**Band gaps for a set of crystals of space group F-43m**

The table below lists the band gaps of 12 crystals of space group F-43m, as calculated with HSE06@PBE in GPAW. The crystal structures had been relaxed with PBEsol before these calculations. The mean atomic mass in the table is not a result of the calculations but follows from the formula.

| crystal | mean atomic mass (u) | band gap (eV) |
|---|---|---|
| Cd8Te6SeS | 111 | 1.31 |
| InAlSb2 | 96 | 1.16 |
| BaLaPbPO6 | 61 | 4.48 |
| BaSrZrHfO6 | 59 | 5.29 |
| BaNaZrBiO6 | 56 | 3.17 |
| TlAgGeF6 | 55 | 5.05 |
| BaSrZrSnO6 | 53 | 6.15 |
| ZnWO4 | 52 | 6.69 |
| MgIn4CdO8 | 52 | 2.91 |
| BaSrMgTeO6 | 47 | 4.03 |
| Ga4CdSnO8 | 46 | 1.35 |
| CsKNaAlH6 | 23 | 3.33 |

The band gap and the mean atomic mass do not appear to be related in any clear way here.